## Table of mean nearest-neighbour distance and density of states near the Fermi level for crystals of space group P-3m1 that contain tungsten

This table collects calculated mean nearest-neighbour distance and density of states near the Fermi level for 8 crystals of space group P-3m1 that contain tungsten, obtained with LDA in VASP.

| crystal | mean nearest-neighbour distance (Å) | DOS within 0.2 eV of the Fermi level (states/eV per atom) |
|---|---|---|
| W2Te | 2.719 | 0.859 |
| W2Mo | 2.713 | 0.512 |
| Co2NiW3 | 2.452 | 0.884 |
| TaCrWC | 2.256 | 0.813 |
| Zr2WN3 | 2.205 | 0.432 |
| Ta3WN4 | 2.190 | 0.238 |
| CrWMo2N4 | 2.102 | 0.470 |
| Ru3WN4 | 2.083 | 0.988 |

In this table, density of states near the Fermi level and mean nearest-neighbour distance show no clear relation. Of all entries, W2Te has the largest mean nearest-neighbour distance, 2.719 Å, and Ru3WN4 the smallest, 2.083 Å.